**Computed band gaps of crystals of space group R32**

We ran HSE06@PBE calculations in GPAW on 9 crystals of space group R32, and the table shows the resulting band gaps. The geometries were taken from an earlier relaxation with PBE. Unlike the other columns, the mean atomic mass comes straight from the formula rather than from the calculations.

| crystal | mean atomic mass (u) | band gap (eV) |
|---|---|---|
| Ag3SI | 96.51 | 1.24 |
| BaSnO3 | 60.81 | 2.53 |
| LaGa2BiO6 | 58.33 | 3.52 |
| Al2GaInO6 | 33.45 | 4.33 |
| LaYGa2O6 | 46.33 | 5.07 |
| Sr2SiCO6 | 31.13 | 5.13 |
| Ca2SiCO6 | 21.62 | 5.59 |
| Mg2SiCO6 | 18.47 | 6.14 |
| Al3GaO6 | 24.67 | 6.35 |

There is a general tendency for the mean atomic mass to be lower in crystals whose band gap is larger, with some exceptions. One exception to this is LaYGa2O6, which has a larger band gap than Al2GaInO6 (5.07 eV against 4.33 eV), yet its mean atomic mass of 46.33 u is higher than the 33.45 u of Al2GaInO6. Averaged over the 3 crystals that contain carbon, the band gap is 5.62 eV, compared with 3.84 eV for the rest. The series Mg2SiCO6 6.14 eV, Ca2SiCO6 5.59 eV, Sr2SiCO6 5.13 eV replaces one element by the next heavier one in its group, and the band gap decreases each time.